## Calculated mean nearest-neighbour distance and lattice parameter c for crystals of the WC type

The table lists mean nearest-neighbour distance and lattice parameter c for 8 crystals of the WC type. I calculated every value with PBE, running CP2K 2026.2.

```json
[
  {"crystal": "LiMg", "mean nearest-neighbour distance (Å)": 3.12, "c (Å)": 5.081},
  {"crystal": "ZrGa", "mean nearest-neighbour distance (Å)": 2.99, "c (Å)": 4.781},
  {"crystal": "TiAl", "mean nearest-neighbour distance (Å)": 2.86, "c (Å)": 4.654},
  {"crystal": "NbAs", "mean nearest-neighbour distance (Å)": 2.65, "c (Å)": 3.497},
  {"crystal": "CuRu", "mean nearest-neighbour distance (Å)": 2.64, "c (Å)": 4.390},
  {"crystal": "NbP", "mean nearest-neighbour distance (Å)": 2.55, "c (Å)": 3.346},
  {"crystal": "NbN", "mean nearest-neighbour distance (Å)": 2.24, "c (Å)": 2.883},
  {"crystal": "BP", "mean nearest-neighbour distance (Å)": 2.19, "c (Å)": 2.665}
]
```

The largest mean nearest-neighbour distance belongs to LiMg (3.12 Å), while BP has the smallest (2.19 Å). On the whole, the lattice parameter c rises with the mean nearest-neighbour distance in this table.

NbAs and CuRu go the other way. The mean nearest-neighbour distance is 2.65 Å for NbAs and 2.64 Å for CuRu, so larger for NbAs, but the lattice parameter c of NbAs is smaller, 3.497 Å against 4.390 Å. The series NbN 2.24 Å, NbP 2.55 Å, NbAs 2.65 Å replaces one element by the next one down its group, and each step raises the mean nearest-neighbour distance.